Calculations with r2SCAN in VASP 6.6.1 gave the degree of spin polarisation near the Fermi level, density of states near the Fermi level and net spin moment per atom of the 9 crystals that contain tungsten listed here. Structural relaxation had been carried out earlier with a different method, PBEsol. The mean atomic mass was not a calculated result. It followed directly from the chemical formula.

```
crystal  structure  degree of spin polarisation (%)  DOS within 0.2 eV of the Fermi level (states/eV per atom)  net moment per atom (μB)  mean atomic mass (u)
Fe7W         Im-3m                            16.74                                                       0.49                      1.88                    72
Co7W        P4/mmm                            66.99                                                       0.74                      1.08                    75
Mn2AlW     Heusler                             9.52                                                       1.19                      0.93                    80
AlCo4W       F-43m                            34.35                                                       0.98                      0.84                    74
MnWO4         Cmmm                            61.22                                                       0.24                      0.73                    50
Ti3W4         I4mm                             6.87                                                       0.81                      0.34                   126
Co6WMo      P4/mmm                            13.98                                                       0.40                      0.27                    79
CoPtW6      P4/mmm                            16.27                                                       0.75                      0.15                   170
Al5NiW2     P4/mmm                            66.27                                                       0.48                      0.08                    70
```

The degree of spin polarisation near the Fermi level ranged from 6.87 % for Ti3W4 to 66.99 % for Co7W. A higher mean atomic mass mostly went together with a lower degree of spin polarisation near the Fermi level. Compared with Fe7W, Co7W had a higher mean atomic mass, 75 u against 72 u, but a higher degree of spin polarisation near the Fermi level, 66.99 % against 16.74 %, contrary to the tendency. Although the mean atomic mass of Co7W (75 u) was close to that of AlCo4W (74 u), the degree of spin polarisation near the Fermi level differed markedly between them, 66.99 % against 34.35 %.